Calculated surface energy and band gap for films that contain selenium

Below are 10 films that contain selenium. For each, the surface energy and band gap were calculated with LDA, using the unnamed plane-wave code.

```
crystal          crystal structure   film  surface energy (J/m²)  band gap (eV)
InMo3Se3(0001)              P6_3/m  6.7 Å                  1.163           0.00
Y4Te4SeS(100)                 Imm2  4.4 Å                  0.669           0.00
Bi2SeO2(100)                I4/mmm  5.8 Å                  0.990           0.00
In4Se3(110)                   Pnnm  9.3 Å                  0.485           0.16
Te5Se(100)                      C2  5.9 Å                  0.409           0.31
Sc2SeS2(100)                 I-4m2  7.5 Å                  0.585           0.42
ZnCd2Te2Se(010)               Imm2  8.7 Å                  0.389           1.08
Cd2HgSeS2(010)                  Cm  6.2 Å                  0.465           1.26
ZnCdTeSe(11-20)                R3m  8.4 Å                  0.271           1.44
ZnCdSe2(11-20)                P3m1  6.1 Å                  0.421           1.88
```

Of the crystals listed, 4 contain cadmium. Their mean band gap is 1.42 eV. The mean for the remainder is 0.15 eV. The band gap and the surface energy tend to move in opposite directions. Where the band gap is larger, the surface energy is mostly lower. Cd2HgSeS2(010) is an exception. Its band gap is larger than that of Te5Se(100) (1.26 eV against 0.31 eV). Yet its surface energy, 0.465 J/m², is higher than that of Te5Se(100), 0.409 J/m².